**Table of band gaps: crystals of three elements**

We ran LDA calculations in Elk for 11 crystals of three elements, and the table shows the resulting band gaps. Before these calculations, the crystal structures had been relaxed with PBE. The mean atomic mass column needs no calculation of its own, since the formula fixes it.

```
crystal   structure  band gap (eV)  mean atomic mass (u)
ZnSiN2          R3m          0.654                 30.37
SrTiO3          R3m          2.042                 36.70
KZnP       P6_3/mmc          0.691                 45.15
Al4As3P       P-43m          1.283                 45.46
BaSr3F8       Pm-3m          6.119                 46.01
NaLuO2         R-3m          3.444                 57.49
YIn2N3         Immm          0.255                 60.09
BaRh2P2      I4/mmm          0.000                 81.02
SrCaCd2     Heusler          0.000                 88.13
GeSn2Se3      P-3m1          0.000                 91.16
MgTl2N2        R-3m          0.000                 92.22
```

There is a general trend in the table for the band gap to be smaller where the mean atomic mass is higher. An example that goes the other way: the mean atomic mass of BaSr3F8 (46.01 u) is higher than that of ZnSiN2 (30.37 u), and still BaSr3F8 has a larger band gap, 6.119 eV compared with 0.654 eV. NaLuO2 and KZnP also go against the tendency: NaLuO2 has the higher mean atomic mass of the two (57.49 u against 45.15 u), yet its band gap is larger (3.444 eV against 0.691 eV). If you split the table, the 3 crystals that contain strontium come to a mean band gap of 2.720 eV, compared with 0.791 eV for the rest. Al4As3P and BaSr3F8 have nearly the same mean atomic mass (45.46 u and 46.01 u), but their band gaps clearly differ: 1.283 eV against 6.119 eV.